### Computed values of band gaps for crystals of space group P6_222

My calculations with RPBE in VASP gave the band gaps of the 6 crystals of space group P6_222 shown in the table. The crystal structures used here had already been relaxed with PBEsol. I did not calculate the mean atomic mass, since it can be worked out from the chemical formula alone.

| crystal | band gap (eV) | mean atomic mass (u) |
|---|---|---|
| SiO2 | 5.74 | 20 |
| TiO2 | 3.45 | 27 |
| GeO2 | 3.13 | 35 |
| SnO2 | 2.15 | 50 |
| Mg2Co | 0.00 | 36 |
| Mg2Ni | 0.00 | 36 |

In general I found that a larger band gap goes together with a lower mean atomic mass, but not in every case. I noticed at least one case that does not fit. With 2.15 eV, the band gap of SnO2 is larger than the 0.00 eV of Mg2Co, but the mean atomic mass of SnO2 is higher, at 50 u against 36 u.